### Table of Poisson's ratio, mean nearest-neighbour distance and bulk modulus, crystals of space group P4/mmm

The table lists 6 crystals of space group P4/mmm with their Poisson's ratio, mean nearest-neighbour distance and bulk modulus, calculated with MACE-MPA-0 in MACE 0.3.16.

```
crystal  Poisson's ratio  mean nearest-neighbour distance (Å)  bulk modulus (GPa)
HfMoSi4           0.2103                                2.600                 179
Lu2PN             0.2284                                2.588                 135
MgFeCo2           0.2704                                2.500                 128
NbCrCN            0.2808                                2.091                 210
AgPd              0.3435                                2.861                 106
AlAg              0.4149                                2.859                  77
```

AlAg has the highest Poisson's ratio (0.4149) and HfMoSi4 the lowest Poisson's ratio (0.2103). Where the bulk modulus is higher, the Poisson's ratio is mostly lower. Against the tendency, the Poisson's ratio of NbCrCN is higher than that of Lu2PN (0.2808 against 0.2284), although NbCrCN has the higher bulk modulus (210 GPa against 135 GPa).